The table holds calculated surface energy and mean nearest-neighbour distance. It covers 16 films with (11-20) faces. The method is SevenNet-0+D3(BJ), and the program is SevenNet.

```
crystal           crystal structure   film  surface energy (J/m²)  mean nearest-neighbour distance (Å)
KBrO3(11-20)                    R3m  5.9 Å                  0.258                               1.8925
CdZnS2(11-20)                  P3m1  5.9 Å                  0.565                               2.3481
MgCdS2(11-20)                   R3m  6.1 Å                  0.731                               2.4215
Al2AsP(11-20)                  P3m1  3.9 Å                  0.778                               2.3610
BaCaS2(11-20)                  R-3m  8.5 Å                  0.889                               2.8062
Ga2AsP(11-20)                   R3m  5.8 Å                  0.899                               2.3621
CaHfO2F2(11-20)                 R3m  5.6 Å                  0.911                               2.0588
GaAlP2(11-20)                  P3m1  5.8 Å                  0.997                               2.3353
B2SbAs(11-20)                  P3m1  3.6 Å                  1.166                               2.0583
Ga2CuAgO4(11-20)              P-6m2  4.5 Å                  1.213                               1.8828
LiBiO3(11-20)                  R-3c  8.1 Å                  1.251                               1.9657
Al2O3(11-20)                    R-3  4.8 Å                  1.740                               1.7594
ZnSiN2(11-20)                  R-3m  5.6 Å                  1.827                               1.8445
ScAl3N4(11-20)                 P3m1  6.4 Å                  2.060                               1.8578
ScAlInN3(11-20)                P3m1  7.8 Å                  2.104                               2.0570
AlGa2N3(11-20)                 P3m1  9.5 Å                  2.214                               1.8837
```

The mean nearest-neighbour distance ranges from 1.7594 Å for Al2O3(11-20) to 2.8062 Å for BaCaS2(11-20). A larger mean nearest-neighbour distance tends to go with a lower surface energy.

Ga2AsP(11-20) and KBrO3(11-20) are one exception to this. The mean nearest-neighbour distance of Ga2AsP(11-20) is larger (2.3621 Å against 1.8925 Å). Its surface energy is higher (0.899 J/m² against 0.258 J/m²). Ga2CuAgO4(11-20) and ScAl3N4(11-20) have nearly the same mean nearest-neighbour distance, 1.8828 Å and 1.8578 Å. Their surface energies differ clearly, at 1.213 J/m² and 2.060 J/m².